**Computed maximum shift of a host atom and defect formation energy for palladium interstitials**

The following table gives the maximum shift of a host atom and defect formation energy for 8 palladium interstitials. Every entry is the result of a PBEsol calculation performed with the unnamed code.

| crystal | crystal structure | defect | max. shift of a host atom (Å) | defect formation energy (eV) |
|---|---|---|---|---|
| PdTe | NiAs type | Pd interstitial, cell of 33 atoms | 0.2 | 0.647 |
| PdPtSi2 | P2_1/m | Pd interstitial, −3% biaxial strain in the (010) plane, cell of 33 atoms | 0.4 | 1.870 |
| PdSi | Pnma | Pd interstitial, cell of 33 atoms | 0.4 | 2.445 |
| TiPd5Si | P4/mmm | Pd interstitial, cell of 29 atoms | 0.2 | 1.309 |
| AgPd2Sn | P4/mmm | Pd interstitial, cell of 33 atoms | 0.5 | 2.863 |
| NiPdSi4 | R-3m | Pd interstitial, cell of 25 atoms | 2.4 | 1.023 |
| La2CdPd2 | P4/mbm | Pd interstitial, cell of 31 atoms | 0.6 | 0.135 |
| Pd | fcc | Pd interstitial, cell of 28 atoms | 0.4 | 6.701 |

Of the crystals in the table, the Pd interstitial in Pd has the highest defect formation energy, 6.701 eV, and the Pd interstitial in La2CdPd2 the lowest, 0.135 eV. The maximum shift of a host atom gives little indication of the defect formation energy here. The two do not appear to be related in any clear way.

For the defect energies, I take the pure elements as the source and sink of atoms and consider only neutral defects.